**Table of change in volume per atom and distance to the site's neighbours for cadmium-doped crystals**

The table lists the change in volume per atom and distance to the site's neighbours of 16 cadmium-doped crystals, calculated with PET-OMat-S in UPET 0.3.1.

```
crystal     crystal structure                                                                 defect  change in volume (%)  mean distance to neighbours (Å)
Al2AsP                   P3m1                                             Cd-doped, cell of 48 atoms                 1.034                           2.5608
Ti2InC               P6_3/mmc                                             Cd-doped, cell of 32 atoms                 0.028                           3.1007
NaCuSe                   Cmme    Cd-doped, +0.8% biaxial strain in the (110) plane, cell of 24 atoms                 2.514                           2.9757
Zr2Au                  I4/mmm                                             Cd-doped, cell of 27 atoms                 0.704                           3.1043
AlIn2BN4                  I-4                                             Cd-doped, cell of 40 atoms                 0.103                           2.2957
ScAlN2                     Cm  Cd-doped, +1.5% biaxial strain in the (10-10) plane, cell of 36 atoms                 1.648                           2.2892
In                     I4/mmm                                             Cd-doped, cell of 27 atoms                −0.302                           3.3688
MgAg3                  I4/mmm                                             Cd-doped, cell of 32 atoms                 0.444                           2.9632
ThIr                     Cmcm                                             Cd-doped, cell of 24 atoms                 1.983                           3.1485
Sn4As3                   R-3m                                             Cd-doped, cell of 28 atoms                −1.292                           2.8259
AgAu3              Cu3Au type                                             Cd-doped, cell of 32 atoms                 0.385                           2.9506
MgZnGeSnO6                 R3                                             Cd-doped, cell of 40 atoms                 2.191                           2.1786
Al3Ga2Sb5                  C2                                             Cd-doped, cell of 30 atoms                 1.071                           2.8111
InAlSb2                   R3m                                             Cd-doped, cell of 28 atoms                −0.278                           2.8091
AlGaInP3                 P3m1                                             Cd-doped, cell of 24 atoms                −0.201                           2.5259
NaLi2AgS2               P-4m2                                             Cd-doped, cell of 24 atoms                 3.078                           2.7662
```

The change in volume per atom does not follow the distance to the site's neighbours in any clear way here. The distance to the site's neighbours ranges from 2.1786 Å for Cd-doped MgZnGeSnO6 to 3.3688 Å for Cd-doped In.

Mean distance to the site's neighbours: 2.5486 Å for the 6 crystals that contain aluminium, 2.9383 Å for the rest. For Cd-doped NaCuSe and Cd-doped AgAu3, the distance to the site's neighbours is close (2.9757 Å, 2.9506 Å), while the change in volume per atom is not (2.514 %, 0.385 %).